The following table reports the volume per atom, formation energy and density of 9 crystals that contain silicon. All values were computed at the RPBE level with SIESTA.

```
crystal,structure,volume per atom (Å³),formation energy (eV/atom),density (g/cm³)
ScSi,Cmcm,18.493,-0.8293,3.279
Zr3Mo2Si3,P6_3/mcm,17.396,-0.7054,6.561
CaSi,Cmcm,24.410,-0.5508,2.318
HfNbSi4,F222,15.636,-0.4918,6.792
La2CdSi,Amm2,29.967,-0.4574,5.795
NiSi,Pnma,12.505,-0.4480,5.762
NiSi,P2_13,11.814,-0.3569,6.099
Ta3Si3C5,Cm,10.874,0.1100,9.540
SiC,C2/c,11.194,0.4581,2.974
```

The largest volume per atom in the table is that of La2CdSi, at 29.967 Å³, whereas Ta3Si3C5, at 10.874 Å³, has the smallest. As a rule, though not without exceptions, crystals whose volume per atom is larger have a lower formation energy. Not all crystals follow this pattern. The volume per atom is larger for La2CdSi (29.967 Å³) than for Zr3Mo2Si3 (17.396 Å³), whereas the formation energy of La2CdSi (-0.4574 eV/atom) is higher than that of Zr3Mo2Si3 (-0.7054 eV/atom).